The table lists the density of states near the Fermi level and volume per atom of 9 crystals of space group P4/nmm. All values were calculated with LDA in SIESTA 5.4.2.

```
crystal  DOS within 0.2 eV of the Fermi level (states/eV per atom)  volume per atom (Å³)
SnO                                                           0.06                16.941
NiRu2                                                         1.20                12.219
AgMo                                                          0.75                15.880
HfAu                                                          0.47                18.226
In2BiF                                                        0.26                24.610
Co2Ni                                                         1.12                10.017
WMo                                                           0.53                15.310
PdRu                                                          0.99                13.642
NaAlSi                                                        0.14                19.767
```

Where the density of states near the Fermi level is higher, the volume per atom is mostly smaller. In2BiF and SnO go against this. Although In2BiF has the higher density of states near the Fermi level of the two (0.26 states/eV per atom and 0.06 states/eV per atom), its volume per atom of 24.610 Å³ is larger than the 16.941 Å³ of SnO. The volume per atom ranges from 10.017 Å³ for Co2Ni to 24.610 Å³ for In2BiF.